**Change in volume per atom and density of states near the Fermi level of point defects in crystals that contain selenium**

Here I have collected change in volume per atom and density of states near the Fermi level for 14 point defects in crystals that contain selenium. All values were calculated with rev-vdW-DF2, using VASP 6.6.1.

| crystal | crystal structure | defect | change in volume (%) | DOS within 0.4 eV of the Fermi level (states/eV per atom) |
|---|---|---|---|---|
| GeSnSe4 | P2/m | Sb-doped, cell of 24 atoms | 4.63 | 0.33 |
| TiMoSe4 | P-6m2 | Ta-doped, cell of 24 atoms | 0.77 | 0.47 |
| PtSeS | P3m1 | 8.33% Sb | 0.37 | 0.25 |
| Ta2Se | P4/nmm | P-doped, cell of 24 atoms | -1.89 | 0.54 |
| ZrHf3Te4Se4 | P3m1 | Sb-doped, cell of 36 atoms | -0.50 | 0.30 |
| Ti2TaMoSe8 | Pmm2 | Hf-doped, cell of 24 atoms | 1.61 | 0.51 |
| PtSnSe4 | P2/m | Sb-doped, cell of 24 atoms | -0.78 | 0.26 |
| Pt3TeSe5 | P31m | Fe-doped, cell of 27 atoms | -1.55 | 0.39 |
| ZrPt2Te3Se3 | Cm | 25% In | 3.22 | 0.36 |
| TaWSe4 | P-6m2 | 25% As, +0.5% biaxial strain in the (0001) plane | -5.25 | 0.62 |
| Pt5Se7S3 | P3m1 | 14.3% Br | 1.66 | 0.33 |
| TiPtSe2S2 | P-3m1 | Sc-doped, cell of 24 atoms | 0.17 | 0.25 |
| Pt2TeSeS2 | P3m1 | P-doped, cell of 24 atoms | -1.41 | 0.24 |
| ZrHfTeSe3 | P3m1 | As-doped, cell of 24 atoms | -1.93 | 0.25 |

Knowing the change in volume per atom of a crystal here says little about its density of states near the Fermi level. Among the 3 crystals that contain tantalum, the mean change in volume per atom is -1.84 %, compared with 0.42 % for the remaining ones.